We calculated density and volume per atom for 9 crystals of space group P6_3/mmc. The method was PET-MAD-S 1.6. The program was UPET. The results are listed below.

| crystal | density (g/cm³) | volume per atom (Å³) |
|---|---|---|
| NbC | 6.639 | 13.12 |
| Zr2CS | 6.049 | 15.54 |
| Zr2AlN | 5.647 | 16.42 |
| AgF | 5.872 | 17.94 |
| CaCuP | 4.074 | 18.29 |
| CaCuAs | 4.972 | 19.88 |
| CaCuSb | 5.327 | 23.42 |
| KHgAs | 5.857 | 29.73 |
| RbZnBr3 | 4.255 | 30.48 |

Crystals with a higher density mostly have a smaller volume per atom. KHgAs and CaCuP run against this tendency. The density of KHgAs is higher, at 5.857 g/cm³ against 4.074 g/cm³. Yet its volume per atom is larger, at 29.73 Å³ against 18.29 Å³. KHgAs is denser than CaCuP despite a larger volume per atom. The reason is atomic mass. The atoms of KHgAs weigh 105 u on average, and those of CaCuP weigh 45 u. The volume per atom ranges from 13.12 Å³ for NbC to 30.48 Å³ for RbZnBr3. In CaCuP 18.29 Å³, CaCuAs 19.88 Å³, CaCuSb 23.42 Å³, one element goes down its group of the periodic table. The volume per atom increases steadily along the series. Compare AgF with KHgAs. Their densities nearly match, at 5.872 g/cm³ and 5.857 g/cm³. Their volumes per atom do not, at 17.94 Å³ and 29.73 Å³.